**Crystals that contain thorium and their Poisson's ratio, Young's modulus and Debye temperature**

For 18 crystals that contain thorium, we calculated the Poisson's ratio, Young's modulus and Debye temperature with SevenNet-0, running SevenNet. Here is what came out.

| crystal | Poisson's ratio | Young's modulus (GPa) | elastic Debye temperature (K) |
|---|---|---|---|
| Th8CdCu3 (P422) | 0.4092 | 41.35 | 129 |
| ThSn3 (Cu3Au type) | 0.4172 | 29.89 | 122 |
| ThHf2O6 (P-31m) | 0.3297 | 168.16 | 368 |
| Th4Se3SO4 (I4mm) | 0.3213 | 119.85 | 278 |
| ThNi2 (cubic Laves) | 0.4595 | 30.66 | 126 |
| ThSbTe (P4/nmm) | 0.3557 | 55.35 | 164 |
| ThRh2 (cubic Laves) | 0.4551 | 42.69 | 136 |
| Th4SeS3O4 (I4mm) | 0.3152 | 133.49 | 303 |
| Th8Cd3Cu (P422) | 0.4235 | 33.16 | 115 |
| ThPt3 (Cu3Au type) | 0.3999 | 105.38 | 183 |
| ThZr2O6 (P-31m) | 0.3335 | 154.29 | 409 |
| ThCu2H2 (P6/mmm) | 0.3803 | 90.47 | 267 |
| ThPb3 (Cu3Au type) | 0.4182 | 29.84 | 103 |
| ThMoB4 (Cmmm) | 0.3290 | 202.98 | 432 |
| ThYNi4B4C2 (Cmmm) | 0.3715 | 153.34 | 405 |
| ThGeTe (I4/mmm) | 0.3294 | 74.44 | 198 |
| ThZr2O6 (C2/m) | 0.3202 | 134.71 | 386 |
| ThRbCuS3 (Cmcm) | 0.3150 | 31.43 | 173 |

- The Poisson's ratio is highest for ThNi2 and lowest for ThRbCuS3, with values of 0.4595 and 0.3150.
- As a rough rule here, the higher the Debye temperature, the lower the Poisson's ratio.
- A case that breaks the pattern is ThYNi4B4C2 next to ThRbCuS3. Its Debye temperature is higher, 405 K compared with 173 K, and still its Poisson's ratio is higher, 0.3715 compared with 0.3150.
- Splitting the table, we find a mean Poisson's ratio of 0.3240 for the 5 crystals that contain oxygen and 0.3895 for the others.